Calculations with PET-OMAD-S, performed in UPET 0.3.1, yield the lattice parameter b, Debye temperature and Young's modulus of the 8 crystals of space group Immm that contain nitrogen listed below.

```
crystal      b (Å)  elastic Debye temperature (K)  Young's modulus (GPa)
ScTi2N3     4.2841                          888.2                 412.59
Ti4NbN5     4.2431                          771.1                 381.38
Sc2HfN3     4.4625                          701.9                 413.84
Zr3CN2      4.5866                          646.3                 359.76
Zr3Hf2C2N3  4.5701                          576.0                 379.03
La3Ge2N3O4  3.8489                          553.9                 283.22
Y2InN3      4.8396                          511.4                 232.62
La3Mo2N3O4  3.9888                          387.9                 151.17
```

- The Debye temperature ranges from 387.9 K for La3Mo2N3O4 to 888.2 K for ScTi2N3.
- Crystals with a higher Young's modulus tend to have a higher Debye temperature as well.
- A counterexample is provided by Sc2HfN3 and ScTi2N3. The Young's modulus is 413.84 GPa for Sc2HfN3 and 412.59 GPa for ScTi2N3, so that of Sc2HfN3 is higher. The Debye temperature is 701.9 K for Sc2HfN3 and 888.2 K for ScTi2N3, so that of Sc2HfN3 is lower.